For 6 crystals that contain barium we compute the effective electron mass, static permittivity, longitudinal speed of sound and Debye temperature with PBEsol, using VASP 6.6.1, and collect the results in the table below.

```
crystal              electron mass (mₑ)  static relative permittivity  longitudinal speed of sound (km/s)  elastic Debye temperature (K)
BaSiO3 (Amm2)                     0.425                          11.9                                5.61                         448.18
Ba4TeSe3 (Pm-3m)                  0.382                          15.0                                3.58                         202.04
BaHF (half-Heusler)               1.642                           9.1                                4.19                         283.33
BaS3 (P-42_1m)                    0.541                          12.7                                4.30                         289.48
BaLi2Ta2O7 (I4/mmm)               0.416                          49.4                                5.59                         484.23
Ba2WMoO8 (I-4)                    1.892                           9.7                                4.10                         274.40
```

For the effective electron mass, Ba2WMoO8 marks the upper end of the table at 1.892 mₑ, and Ba4TeSe3 marks the lower end at 0.382 mₑ. A larger effective electron mass tends to go with a lower static permittivity in this table. One exception concerns BaS3 and BaSiO3: BaS3 has the larger effective electron mass, 0.541 mₑ compared with 0.425 mₑ, but its static permittivity, 12.7, is higher than the 11.9 of BaSiO3.